The following table gives calculated values of substitution energy and distance to the site's neighbours for 12 point defects in crystals that contain sulfur. The calculations were carried out in CP2K at the LDA level.

| crystal | crystal structure | defect | substitution energy (eV) | mean distance to neighbours (Å) |
|---|---|---|---|---|
| Pb4Se3S | R-3m | As-doped, cell of 32 atoms | 1.3 | 2.91 |
| ZnS | P6_3mc | Br-doped, cell of 32 atoms | 2.0 | 2.60 |
| TiSnS4 | P-3m1 | Bi-doped, −1.2% biaxial strain in the (0001) plane, cell of 24 atoms | 2.2 | 2.94 |
| ZrSnSe3S | P3m1 | Br-doped, cell of 24 atoms | −0.2 | 2.79 |
| SbSBr | Pnma | Cl-doped, cell of 24 atoms | −0.1 | 2.80 |
| Al4TeSeS2 | P3m1 | Si-doped, cell of 32 atoms | 1.9 | 2.32 |
| Ge6Te5S | P1 | Ga-doped, cell of 24 atoms | −0.2 | 2.95 |
| GeSb2Te3S | R3m | As-doped, cell of 28 atoms | 0.2 | 2.98 |
| TiMoTe2S2 | P-6m2 | Br-doped, cell of 24 atoms | 1.2 | 2.64 |
| TiMoS4 | P-6m2 | I-doped, cell of 24 atoms | 1.2 | 2.74 |
| TiSn2S6 | C2/m | Al-doped, cell of 27 atoms | −1.4 | 2.42 |
| SnPb3S4 | Cmmm | Al-doped, cell of 32 atoms | −0.3 | 2.57 |

The substitution energy of Bi-doped TiSnS4, 2.2 eV, is the highest in the set, whereas that of Al-doped TiSn2S6, −1.4 eV, is the lowest. Across this table, the substitution energy and the distance to the site's neighbours show no clear relation to each other.

Energies of the defects are given for neutral defects and for exchange of atoms with the pure elements.